The table lists 11 crystals of three elements with their maximum zone-centre phonon frequency without LO shift and volume per atom, calculated with PET-OMat-S in UPET 0.3.1. The mean atomic mass is not a calculated result. It follows from the formula.

| crystal | max. phonon at Γ, no LO shift (cm⁻¹) | volume per atom (Å³) | mean atomic mass (u) |
|---|---|---|---|
| LuAgS2 (I4_1/amd) | 287.9 | 21.39 | 86.7 |
| Rb4AgCl5 (Immm) | 166.5 | 33.83 | 62.7 |
| Ru2WN3 (P-6m2) | 650.9 | 10.56 | 71.3 |
| Nb3VC2 (P3m1) | 622.7 | 13.48 | 58.9 |
| MgMnSb2 (P4/nmm) | 199.3 | 22.09 | 80.7 |
| ZrVO4 (P-4m2) | 645.4 | 10.66 | 34.4 |
| Hf4Sb4C (I4/mmm) | 355.8 | 30.68 | 134.8 |
| Ni3PdSi4 (P2_1/m) | 415.2 | 12.86 | 49.4 |
| ScVGe2 (Pmn2_1) | 278.1 | 16.86 | 60.3 |
| Ba3Sn2O7 (I4/mmm) | 605.9 | 16.09 | 63.5 |
| MnFe2Co (Cmcm) | 304.3 | 10.22 | 56.4 |

A tendency is seen for the maximum zone-centre phonon frequency without LO shift to be lower in crystals whose volume per atom is larger. Nb3VC2 and MnFe2Co run against this. Nb3VC2 has the larger volume per atom (13.48 Å³ against 10.22 Å³), but its maximum zone-centre phonon frequency without LO shift, 622.7 cm⁻¹, is higher than the 304.3 cm⁻¹ of MnFe2Co. Of all entries, the maximum zone-centre phonon frequency without LO shift is highest for Ru2WN3, at 650.9 cm⁻¹, and lowest for Rb4AgCl5, at 166.5 cm⁻¹.